I calculated the density of states near the Fermi level and work function of 7 films that contain aluminium with PBE+D3(BJ) in CP2K 2026.2, and the results are in the table below. Before these calculations, the structures had been relaxed with PBEsol.

| crystal | crystal structure | film | DOS within 0.2 eV of the Fermi level (states/eV per atom) | work function (eV) |
|---|---|---|---|---|
| Al5Cu3Ag2(010) | C2/m | 8.3 Å | 0.383 | 4.670 |
| AlGa2Sb2As(100) | I-4m2 | 8.0 Å | 0.495 | 4.402 |
| AlBPN(010) | Cm | 4.6 Å | 0.300 | 4.319 |
| AlAg(11-20) | R-3m | 10.2 Å | 0.379 | 4.288 |
| Al3Cu(10-10) | P-3m1 | 9.6 Å | 0.315 | 4.271 |
| Al3Cu2(010) | C2/m | 17.5 Å | 0.337 | 4.152 |
| NaAlSi(100) | P4/nmm | 16.4 Å | 0.088 | 3.559 |

Crystals with a higher density of states near the Fermi level mostly have a larger work function as well. Compare Al3Cu2(010) and AlBPN(010): the density of states near the Fermi level is higher for Al3Cu2(010) (0.337 states/eV per atom, against 0.300 states/eV per atom), but the work function is smaller (4.152 eV, against 4.319 eV). The lowest density of states near the Fermi level belongs to NaAlSi(100), at 0.088 states/eV per atom. The highest belongs to AlGa2Sb2As(100), at 0.495 states/eV per atom.